## Zirconium-doped crystals: change in volume per atom and distance to the site's neighbours

In this example, 11 zirconium-doped crystals are compared. Their change in volume per atom and distance to the site's neighbours were calculated with SevenNet-0, using SevenNet.

\begin{tabular}{lrrrr}
\hline
crystal & crystal structure & defect & change in volume (\%) & mean distance to neighbours (Å) \\
\hline
TaN & WC type & Zr-doped, cell of 36 atoms & 0.657 & 2.281 \\
InN & wurtzite & Zr-doped, cell of 36 atoms & -0.243 & 2.099 \\
YMgAg & P-62m & Zr-doped, cell of 27 atoms & -1.704 & 3.211 \\
HfTi4N5 & R-3m & Zr-doped, cell of 40 atoms & 0.182 & 2.241 \\
YSc2N3 & P-3m1 & Zr-doped, cell of 24 atoms & 0.373 & 2.280 \\
Nb3Sn & Pm-3n & Zr-doped, cell of 32 atoms & 0.724 & 3.133 \\
GaSb & zinc blende & Zr-doped, cell of 32 atoms & 1.535 & 2.824 \\
TaBiO4 & P-1 & Zr-doped, cell of 24 atoms & 0.289 & 2.129 \\
CeO2 & fluorite & Zr-doped, cell of 24 atoms & -2.152 & 2.280 \\
ScFe2BiO6 & R3 & Zr-doped, cell of 40 atoms & 0.916 & 2.144 \\
NbN & WC type & Zr-doped, cell of 36 atoms & 0.664 & 2.268 \\
\hline
\end{tabular}

For Zr-doped GaSb, the change in volume per atom is largest in the table, at 1.535 %. For Zr-doped CeO2, it is smallest, at -2.152 %. The distance to the site's neighbours does not follow the change in volume per atom in any clear way for the crystals listed here.